Results for zirconium vacancies in crystals that contain nitrogen: density of states near the Fermi level and outward shift of the neighbours

The table lists density of states near the Fermi level and outward shift of the neighbours for 15 zirconium vacancies in crystals that contain nitrogen. All values were calculated with r2SCAN in VASP 6.6.1.

| crystal | crystal structure | defect | DOS within 0.4 eV of the Fermi level (states/eV per atom) | mean outward shift of neighbours (Å) |
|---|---|---|---|---|
| Sc3ZrN4 | Pm-3m | Zr vacancy, cell of 31 atoms | 0.02 | 0.134 |
| ZrHf3C2N2 | I4/mmm | Zr vacancy, cell of 31 atoms | 0.17 | 0.091 |
| Zr2HfCN2 | P3m1 | Zr vacancy (next to 6 N), cell of 23 atoms | 0.17 | 0.115 |
| ZrTi3C3N | R3m | Zr vacancy, cell of 31 atoms | 0.19 | 0.080 |
| Zr5CN4 | C2/m | Zr vacancy (next to 6 N), cell of 29 atoms | 0.23 | 0.134 |
| Zr2Hf2C3N | R-3m | Zr vacancy, cell of 31 atoms | 0.24 | 0.088 |
| ZrHfN2 | P-6m2 | Zr vacancy, cell of 35 atoms | 0.24 | 0.099 |
| Zr3Hf2CN4 | R3m | Zr vacancy (site 1 of 3), cell of 29 atoms | 0.25 | 0.107 |
| ZrHf3N4 | P4/mmm | Zr vacancy, cell of 31 atoms | 0.25 | 0.046 |
| ZrTaNb2N4 | P-6m2 | Zr vacancy, cell of 31 atoms | 0.26 | 0.037 |
| Zr2Ti3N5 | C2/m | Zr vacancy, cell of 29 atoms | 0.31 | 0.050 |
| ZrHfTiN3 | P3m1 | Zr vacancy, cell of 23 atoms | 0.31 | 0.060 |
| ZrN | rock salt | Zr vacancy, cell of 31 atoms | 0.31 | 0.071 |
| ZrTi2N3 | I4/mmm | Zr vacancy, cell of 29 atoms | 0.33 | 0.082 |
| ZrTiNO | R3m | Zr vacancy, cell of 27 atoms | 0.35 | 0.062 |

In general, the larger the outward shift of the neighbours, the lower the density of states near the Fermi level. An exception is the Zr vacancy in ZrTi2N3. It has a larger outward shift of the neighbours than the Zr vacancy in ZrHf3N4 (0.082 Å and 0.046 Å), yet a higher density of states near the Fermi level (0.33 states/eV per atom and 0.25 states/eV per atom).